## Calculated degrees of spin polarisation near the Fermi level for crystals of space group P-6m2

I calculated the degrees of spin polarisation near the Fermi level of 8 crystals of space group P-6m2 with PW91 in FLEUR, and the results are in the table below. Before these calculations, the structures had been relaxed with PBE. Unlike the other columns, the mean atomic mass was not calculated but taken from the formula.

```json
[
  {"crystal": "Co3Pd", "mean atomic mass (u)": 71, "degree of spin polarisation (%)": 69},
  {"crystal": "InCo4Ge", "mean atomic mass (u)": 71, "degree of spin polarisation (%)": 65},
  {"crystal": "Cr2BiP", "mean atomic mass (u)": 86, "degree of spin polarisation (%)": 3},
  {"crystal": "AlCo4Ge", "mean atomic mass (u)": 56, "degree of spin polarisation (%)": 61},
  {"crystal": "Cr2AsP", "mean atomic mass (u)": 52, "degree of spin polarisation (%)": 24},
  {"crystal": "Ni3Pd", "mean atomic mass (u)": 71, "degree of spin polarisation (%)": 82},
  {"crystal": "Ru4SiGe", "mean atomic mass (u)": 84, "degree of spin polarisation (%)": 34},
  {"crystal": "Fe3Pd", "mean atomic mass (u)": 68, "degree of spin polarisation (%)": 73}
]
```

Knowing the mean atomic mass of one of these crystals doesn't tell you much about its degree of spin polarisation near the Fermi level. The lowest degree of spin polarisation near the Fermi level belongs to Cr2BiP, at 3 %. The highest belongs to Ni3Pd, at 82 %.